# Maximum atomic spin moment and maximum gap near the Fermi level of point defects in crystals that contain iodine

For 8 point defects in crystals that contain iodine, maximum atomic spin moment and maximum gap near the Fermi level were computed using PBE in GPAW, and the results are collected below.

| crystal | crystal structure | defect | max. spin moment of an atom (μB) | max. gap near the Fermi level (eV) |
|---|---|---|---|---|
| Ba2I2O | Ibam | 12.5% Se | 0.3 | 2.24 |
| CsCu2I3 | Cmcm | Se-doped, cell of 24 atoms | 0.2 | 1.84 |
| BiTeI | – | 25% Si, sheet | 0.2 | 0.42 |
| LiIO3 | P6_3 | Ti-doped, cell of 30 atoms | 0.2 | 2.90 |
| RbNaHI | P4mm | 12.5% Te | 0.3 | 3.11 |
| BaI2 | P-62m | I vacancy (4-fold site), cell of 26 atoms | 0.0 | 2.67 |
| KIO3 | P1 | 25% Si | 0.1 | 2.99 |
| Cs3SbAsI9 | P3m1 | Cs vacancy (site 2 of 3), cell of 27 atoms | 0.1 | 1.51 |

Between BiTeI with 25% Si (0.42 eV) and RbNaHI with 12.5% Te (3.11 eV) lies the whole spread of maximum gap near the Fermi level in this table. Plotted against each other, maximum atomic spin moment and maximum gap near the Fermi level show no clear pattern for these crystals.